A table of formation energy and mean nearest-neighbour distance for crystals of space group P6_3/mmc

Here are the formation energy and mean nearest-neighbour distance I calculated for 7 crystals of space group P6_3/mmc, using MACE-MPA-0 as implemented in MACE.

```
crystal     formation energy (eV/atom)  mean nearest-neighbour distance (Å)
Ba3SrNb2O9                      −2.992                                 2.19
Fe2Pb                            0.576                                 2.65
Ti4AlN3                         −1.503                                 2.18
Ti2CS                           −1.274                                 2.25
TaCo2                           −0.222                                 2.51
LiTaO2                          −2.422                                 2.14
ThSi                            −0.183                                 2.90
```

ThSi comes out with the largest mean nearest-neighbour distance in the table (2.90 Å), and LiTaO2 with the smallest mean nearest-neighbour distance (2.14 Å). The formation energy follows the mean nearest-neighbour distance fairly well, in the sense that crystals whose mean nearest-neighbour distance is larger mostly have a higher formation energy too. An example that does not follow the pattern is Ba3SrNb2O9, whose mean nearest-neighbour distance of 2.19 Å exceeds the 2.18 Å of Ti4AlN3, while the formation energy of Ba3SrNb2O9 (−2.992 eV/atom) is lower than that of Ti4AlN3 (−1.503 eV/atom). A similar mean nearest-neighbour distance does not guarantee a similar formation energy: Ba3SrNb2O9 and Ti4AlN3 have mean nearest-neighbour distances of 2.19 Å and 2.18 Å but formation energies of −2.992 eV/atom and −1.503 eV/atom.